Computed values for crystals that contain niobium: mean nearest-neighbour distance, transverse speed of sound and density

Calculations with HSE06 in VASP 6.6.1 give the mean nearest-neighbour distance, transverse speed of sound and density for each of the 10 crystals that contain niobium in the table.

| crystal | structure | mean nearest-neighbour distance (Å) | transverse speed of sound (km/s) | density (g/cm³) |
|---|---|---|---|---|
| NbAlPb2O6 | Fm-3m | 2.10 | 3.4 | 8.7 |
| Sr2NbAlO6 | Fm-3m | 2.09 | 4.6 | 5.5 |
| NbCoGe | half-Heusler | 2.44 | 3.7 | 8.3 |
| Nb4Co4Si3Ge | P-43m | 2.41 | 4.1 | 7.3 |
| NbRuBi | half-Heusler | 2.70 | 2.3 | 11.1 |
| Nb2Co2SiGe | P-4m2 | 2.42 | 4.0 | 7.7 |
| Nb4Co4SiGe3 | P-43m | 2.42 | 3.8 | 8.0 |
| Ca2NbAlO6 | Fm-3m | 2.05 | 5.1 | 4.4 |
| Nb2O5 | C2/m | 1.84 | 2.7 | 4.6 |
| NbCoSi | half-Heusler | 2.41 | 4.2 | 7.0 |

- The transverse speed of sound ranges from 2.3 km/s for NbRuBi to 5.1 km/s for Ca2NbAlO6.
- There is a general trend in the table. When the transverse speed of sound is higher, the density is in most cases lower.
- The trend does not hold for Nb2Co2SiGe and Nb2O5. Although Nb2Co2SiGe has the higher transverse speed of sound, 4.0 km/s compared with 2.7 km/s, its density of 7.7 g/cm³ is higher than that of Nb2O5, 4.6 g/cm³.
- Among the crystals, 3 contain aluminium. Their mean transverse speed of sound is 4.4 km/s, while the other crystals have a mean of 3.5 km/s.